## Minimum direct gaps for a set of crystals of three elements

vdW-DF-C09 calculations performed in SIESTA 5.4.2 provide the minimum direct gaps of the 15 crystals of three elements collected here. The crystal structures used here had previously been relaxed with PBE+D3(BJ). The mean atomic mass is not a result of the calculations but follows directly from the chemical formula.

```
crystal	mean atomic mass (u)	minimum direct gap (eV)
AlB3N4 (Pmm2)	14	2.756
AlB7P8 (Imm2)	22	0.750
WMo3S8 (Pmm2)	61	1.433
WMo3S8 (Cm)	61	1.480
MnReS4 (P-1)	62	0.669
ScAuCl4 (C2/m)	64	1.156
Sn2SeS3 (P3m1)	69	1.022
Mo4Se5S3 (Pm)	73	1.205
ZrHf3S8 (C2/m)	74	0.773
HfPtS4 (P2/m)	84	0.849
WMoSe4 (P-3m1)	99	1.339
MgZnI4 (P2/m)	100	2.484
SnPb3O4 (Pm)	101	1.535
W2Se3S (P3m1)	106	1.353
CdGeI4 (Pm)	115	2.213
```

AlB3N4 and MnReS4 mark the two ends of the minimum direct gap range, at 2.756 eV and 0.669 eV respectively. Mean atomic mass and minimum direct gap do not appear to be related in any clear way here. A similar mean atomic mass does not imply a similar minimum direct gap: WMoSe4 and MgZnI4 agree closely in mean atomic mass (99 u and 100 u), yet their minimum direct gaps are 1.339 eV and 2.484 eV. Averaged over the 8 crystals that contain sulfur, the minimum direct gap is 1.098 eV. For the remaining crystals the mean is 1.748 eV.